Computed mean nearest-neighbour distance and band gap for sheets that contain indium

Each of the 7 sheets that contain indium in the table was calculated with PBE using CP2K 2026.2, and the columns give their mean nearest-neighbour distance and band gap.

<table>
<tr><th>crystal</th><th>mean nearest-neighbour distance (Å)</th><th>band gap (eV)</th></tr>
<tr><td>InBCO</td><td>1.9029</td><td>0.8</td></tr>
<tr><td>InAuSe2</td><td>2.6078</td><td>0.0</td></tr>
<tr><td>ScInSe3</td><td>2.6151</td><td>0.7</td></tr>
<tr><td>InSbSe3</td><td>2.7998</td><td>0.7</td></tr>
<tr><td>In2Te3</td><td>2.9643</td><td>0.0</td></tr>
<tr><td>InSb3Te6</td><td>3.0231</td><td>0.4</td></tr>
<tr><td>In8I5Cl3</td><td>3.0875</td><td>1.8</td></tr>
</table>

If the crystals are sorted by mean nearest-neighbour distance, their band gap shows no clear pattern.